Listed below are the formation energy and volume per atom of 8 crystals of space group P3m1 that contain sulfur, as calculated with PBEsol in VASP. The mean atomic mass is taken from the formula of each crystal rather than from the calculations.

| crystal | formation energy (eV/atom) | volume per atom (Å³) | mean atomic mass (u) |
|---|---|---|---|
| AuSbS2 | 0.080 | 25.187 | 95.7 |
| MnWSeS | −0.126 | 14.998 | 87.5 |
| GeSn2Te2S | −0.254 | 26.886 | 99.6 |
| MnHgS2 | −0.280 | 23.168 | 79.9 |
| Cd2Hg2TeS3 | −0.316 | 27.325 | 106.2 |
| Zn3HgTe3S | −0.350 | 27.276 | 101.4 |
| MgZn5Te3S3 | −0.646 | 24.032 | 69.2 |
| RbLiS2 | −0.756 | 26.054 | 39.1 |

The volume per atom is largest for Cd2Hg2TeS3 (27.325 Å³) and smallest for MnWSeS (14.998 Å³). On the whole, a larger volume per atom tends to come with a higher mean atomic mass. An exception: RbLiS2 has a volume per atom of 26.054 Å³ and MnWSeS one of 14.998 Å³, so the volume per atom of RbLiS2 is larger. Even so, the mean atomic mass of RbLiS2 (39.1 u) is lower than that of MnWSeS (87.5 u).